The workflow computed mean nearest-neighbour distances for 7 crystals of three elements. It used LDA as the method and the unnamed code as the program. The results are collected in the following table. The column for mean atomic mass does not come from the calculations. It is derived from the formula of each crystal.

| crystal | structure | mean atomic mass (u) | mean nearest-neighbour distance (Å) |
|---|---|---|---|
| ZnCdO2 | P3m1 | 52 | 1.99 |
| Ta3W2N5 | Amm2 | 98 | 2.18 |
| Cs2HgF4 | I4/mmm | 77 | 2.40 |
| ScVO4 | I4_1/a | 27 | 1.79 |
| ScTaO4 | Pc | 48 | 1.98 |
| Ba4I7Cl | Pm | 123 | 3.33 |
| Sc2SeO2 | I-4m2 | 40 | 2.12 |

Sorting by mean atomic mass gives a rough picture of the mean nearest-neighbour distance. Crystals with a higher mean atomic mass mostly also have a larger mean nearest-neighbour distance. The tendency does not hold for every pair. For ZnCdO2, the mean atomic mass is higher than for Sc2SeO2 (52 u and 40 u), but the mean nearest-neighbour distance is smaller (1.99 Å and 2.12 Å). The largest mean nearest-neighbour distance in the table is that of Ba4I7Cl, 3.33 Å. The smallest is that of ScVO4, 1.79 Å.